# Band gap, ionisation energy and electron affinity for a set of films that contain oxygen

The band gap, ionisation energy and electron affinity of 9 films that contain oxygen were calculated with BLYP in SIESTA 5.4.2, and the results are collected in the following table. All values refer to crystal structures that had been relaxed with r2SCAN in an earlier step.

```
crystal        crystal structure    film  band gap (eV)  ionisation energy (eV)  electron affinity (eV)
LaClO(100)                P4/nmm  12.4 Å          4.148                     5.4                     1.2
NaNbO3(11-20)                R3c  11.0 Å          2.562                     6.2                     3.6
TaInO4(001)                 P2/c  10.3 Å          2.681                     6.4                     3.7
NaNO2(010)                  Imm2  10.8 Å          1.975                     5.9                     3.9
Ta2O5(010)                  Cmmm  13.0 Å          0.900                     5.1                     4.2
LuVO4(110)              I4_1/amd   7.5 Å          2.659                     7.2                     4.5
TiO2(010)                   Pbca  13.8 Å          2.297                     7.5                     5.2
In2O3(010)                  Pbcn   5.5 Å          0.664                     6.0                     5.3
Au2O3(010)                  Fdd2   6.4 Å          0.188                     6.3                     6.2
```

Among these crystals, LaClO(100) has the largest band gap (4.148 eV) and Au2O3(010) the smallest band gap (0.188 eV). Electron affinity and band gap are negatively correlated in this set: crystals whose electron affinity is larger mostly have a smaller band gap. This does not apply to every pair. LuVO4(110) has a larger electron affinity than NaNO2(010) (4.5 eV and 3.9 eV) and nevertheless a larger band gap (2.659 eV and 1.975 eV). The comparison of TiO2(010) with Ta2O5(010) also departs from the trend. Although the electron affinity of TiO2(010) is larger (5.2 eV compared with 4.2 eV), its band gap of 2.297 eV is larger than the 0.900 eV found for Ta2O5(010).